Band gap and electron affinity computed for films with (11-20) faces

The table lists the band gap and electron affinity of 16 films with (11-20) faces, calculated with LDA in CP2K.

```
crystal             crystal structure             film  band gap (eV)  electron affinity (eV)
Zn2TeSe(11-20)                   P3m1            4.1 Å            2.9                     3.0
LaCuO2(11-20)                    R-3m            3.9 Å            2.5                     2.0
AlGaB2N4(11-20)                  P3m1            7.2 Å            2.2                     3.2
SiGe(11-20)                  wurtzite  5.8 Å, H-capped            2.2                     2.8
Zn3Cd2Se2S3(11-20)                R3m            7.9 Å            2.0                     4.1
ZnCdTe2(11-20)                   P3m1            6.6 Å            1.9                     3.7
CuCl(11-20)                  wurtzite            3.7 Å            1.8                     3.4
ZnHgSe2(11-20)                    R3m            4.1 Å            1.7                     3.9
AlGaSbAs(11-20)                   R3m            4.1 Å            1.5                     3.8
AgBr(11-20)                  wurtzite           13.1 Å            1.4                     5.0
Si2Ge(11-20)                     P3m1  7.8 Å, H-capped            1.2                     3.3
YAgSe2(11-20)                    P3m1            6.2 Å            1.2                     4.0
Ga2AsP(11-20)                    P3m1            5.9 Å            0.8                     4.7
Ge2SnTe2Se(11-20)                P3m1            4.2 Å            0.6                     4.2
MgSnN2(11-20)                     R3m            6.8 Å            0.4                     5.0
NaBiS2(11-20)                    R-3m            6.0 Å            0.3                     4.3
```

The band gap ranges from 0.3 eV for NaBiS2(11-20) to 2.9 eV for Zn2TeSe(11-20). The band gap and the electron affinity tend to move in opposite directions: a larger band gap usually comes with a smaller electron affinity. Zn3Cd2Se2S3(11-20) and Si2Ge(11-20) run counter to this tendency. The band gap of Zn3Cd2Se2S3(11-20) (2.0 eV) exceeds that of Si2Ge(11-20) (1.2 eV), whereas the electron affinity of Zn3Cd2Se2S3(11-20) (4.1 eV) is larger than that of Si2Ge(11-20) (3.3 eV). AgBr(11-20) is another exception: it has the larger band gap (1.4 eV against 0.6 eV for Ge2SnTe2Se(11-20)), yet its electron affinity is larger (5.0 eV against 4.2 eV). For the 4 entries that contain zinc, the mean band gap comes to 2.1 eV. The other entries average 1.3 eV.